## Calculated Poisson's ratio, bulk modulus and minimum optical phonon frequency for crystals that contain tantalum

We calculate the Poisson's ratio, bulk modulus and minimum optical phonon frequency of 11 crystals that contain tantalum with LDA, using the unnamed code, and collect the results below.

```
crystal      structure  Poisson's ratio  bulk modulus (GPa)  min. optical phonon at Γ (cm⁻¹)
TaPt3       Cu3Au type           0.3724                 306                            106.3
TaCu           WC type           0.3714                 189                            116.2
NaTaNbCuO6          R3           0.3632                 199                             80.5
LuTaO4              Pc           0.3130                 172                             91.5
TiTaAl2           C2/m           0.2890                 149                             97.5
KNaTaNbO6           R3           0.2792                 139                             52.1
Ta2WN3             R32           0.2572                 396                            178.4
NaLiTaNbO6          R3           0.2450                 123                            134.1
Rb2TaNbO6       P4/mmm           0.2359                 209                           -183.3
Cs2TaNbO6       P4/mmm           0.2349                 202                           -308.6
Ta2NbN3            R32           0.2200                 372                            224.5
```

The bulk modulus ranges from 123 GPa for NaLiTaNbO6 up to 396 GPa for Ta2WN3. Across the table, the minimum optical phonon frequency and the bulk modulus vary without a clear connection. Crystals that contain oxygen, 6 in all, average 174 GPa in bulk modulus, against 282 GPa for the remainder. The table lists imaginary phonon frequencies as negative values. Any such value shows that the structure is unstable in the form given here. These calculations do not establish that every crystal here can be made. Some exist only on paper.